We report here the band gaps of 8 crystals that contain silicon, as calculated at the PW91 level in Quantum ESPRESSO. The geometries were taken from earlier relaxations performed with PBE. Unlike the other columns, the mean atomic mass is obtained from the formula rather than from the calculations.

```json
[
  {"crystal": "Si3Ge2C5 (P3m1)", "band gap (eV)": 1.876, "mean atomic mass (u)": 29},
  {"crystal": "HfSiC2 (P3m1)", "band gap (eV)": 1.235, "mean atomic mass (u)": 58},
  {"crystal": "Si3Sn2C5 (P3m1)", "band gap (eV)": 1.087, "mean atomic mass (u)": 38},
  {"crystal": "Si3Pb2C5 (P3m1)", "band gap (eV)": 0.295, "mean atomic mass (u)": 56},
  {"crystal": "Si5Pb (P2/m)", "band gap (eV)": 0.000, "mean atomic mass (u)": 58},
  {"crystal": "InSi (I-4m2)", "band gap (eV)": 0.000, "mean atomic mass (u)": 71},
  {"crystal": "SiSn (P-3m1)", "band gap (eV)": 0.000, "mean atomic mass (u)": 73},
  {"crystal": "TaSiC2 (P6_3mc)", "band gap (eV)": 0.000, "mean atomic mass (u)": 58}
]
```

- In the series Si3Ge2C5 1.876 eV, Si3Sn2C5 1.087 eV, Si3Pb2C5 0.295 eV, in which a single element is replaced by the next one down its group, the band gap decreases at each step.
- In general, the band gap tends to be smaller where the mean atomic mass is higher.
- HfSiC2 and Si3Pb2C5 depart from this pattern: with 58 u against 56 u, HfSiC2 has the higher mean atomic mass, yet its band gap of 1.235 eV is larger than the 0.295 eV found for Si3Pb2C5.
- Crystals that contain carbon, of which there are 5, show a mean band gap of 0.899 eV, against 0.000 eV for the rest of the table.